We ran PET-OMAD-S calculations in UPET for 15 crystals of space group Pm. The table shows the resulting shear modulus, bulk modulus and density.

```
crystal        shear modulus (GPa)  bulk modulus (GPa)  density (g/cm³)
Sr6Ca5La3                     7.24                  16             3.13
Mg3CdTe4                     11.71                  37             4.30
BeCd2HgSe4                   19.06                  55             6.23
Al4GaIn5Sb10                 23.06                  45             5.16
Al2Cu3Ag3                    23.09                 122             8.35
Cu6SbAsS8                    26.54                  79             4.73
Al2GaInSb2As2                27.00                  54             4.84
Al2GaIn2As3P2                32.27                  65             4.46
Si10GeSn4C                   37.16                  75             3.97
Sc2V2AlGaAs2                 59.51                 115             5.62
SiGe3Sn2N8                   63.11                 158             5.29
HfTiSi4N8                    72.27                 170             4.53
ScAlGa2N4                    77.57                 172             4.70
Zr2TiNbSi4                   92.99                 148             5.63
TaNbC2                      120.02                 266            10.32
```

In shear modulus, Sr6Ca5La3 sits at the bottom with 7.24 GPa. TaNbC2 sits at the top with 120.02 GPa. In most cases, the crystal with the higher bulk modulus also has the higher shear modulus. The trend fails for Al2Cu3Ag3 and Al2GaIn2As3P2. Al2Cu3Ag3 has the higher bulk modulus of the two, 122 GPa against 65 GPa. Still, its shear modulus is lower, at 23.09 GPa against 32.27 GPa. A further case is HfTiSi4N8 against Zr2TiNbSi4. With 170 GPa, HfTiSi4N8's bulk modulus is higher than the 148 GPa of Zr2TiNbSi4. Even so, HfTiSi4N8's shear modulus of 72.27 GPa is lower than the 92.99 GPa of Zr2TiNbSi4. Crystals that contain nitrogen (3 of them) average 70.98 GPa in shear modulus, the rest 39.97 GPa.